Crystals that contain tellurium, with computed volume per atom and density

For 12 crystals that contain tellurium, the volume per atom and density were calculated with MACE-MPA-0, using MACE, and the results are collected in the following table. The column of mean atomic masses was derived from the formulas, not from the calculations.

| crystal | volume per atom (Å³) | density (g/cm³) | mean atomic mass (u) |
|---|---|---|---|
| Sc8Te3SO8 (P4/mmm) | 15.79 | 4.746 | 45.12 |
| Na2Te (antifluorite) | 32.42 | 2.963 | 57.86 |
| Mg4Te3Se (I-42m) | 32.17 | 3.607 | 69.87 |
| Zn5Te2SeS2 (R3m) | 24.71 | 4.874 | 72.52 |
| GeSnTeS (R3m) | 27.43 | 5.312 | 87.75 |
| CaCu2GeTe4 (Aem2) | 29.56 | 5.268 | 93.77 |
| ZnCdTeSe (I2_12_12_1) | 29.75 | 5.364 | 96.09 |
| Mg2ZnPbTe4 (R3m) | 36.34 | 4.750 | 103.95 |
| KLaTe2 (R-3m) | 40.08 | 4.487 | 108.30 |
| Ge2BiSbTe4Se (Cm) | 32.32 | 6.082 | 118.37 |
| BaZrTe3 (P6_3/mmc) | 34.35 | 5.911 | 122.27 |
| Cd2HgTe3 (C222) | 36.87 | 6.066 | 134.70 |

If the crystals are compared pairwise, the one with the higher density mostly also has the higher mean atomic mass. An exception to this is found in GeSnTeS and KLaTe2. The density of GeSnTeS is higher (5.312 g/cm³ against 4.487 g/cm³), yet its mean atomic mass is lower, at 87.75 u compared with 108.30 u. Although the atoms of KLaTe2 are heavier, KLaTe2 is the less dense of the two. This is explained by the volume per atom: 40.08 Å³ for KLaTe2 against 27.43 Å³ for GeSnTeS. Since density is mean atomic mass divided by volume per atom, the larger volume more than makes up for the heavier atoms. Of the crystals listed, Ge2BiSbTe4Se has the highest density (6.082 g/cm³), while Na2Te has the lowest density (2.963 g/cm³).

It should be kept in mind that such calculations cannot establish whether every crystal listed can be made. Some are known only on paper.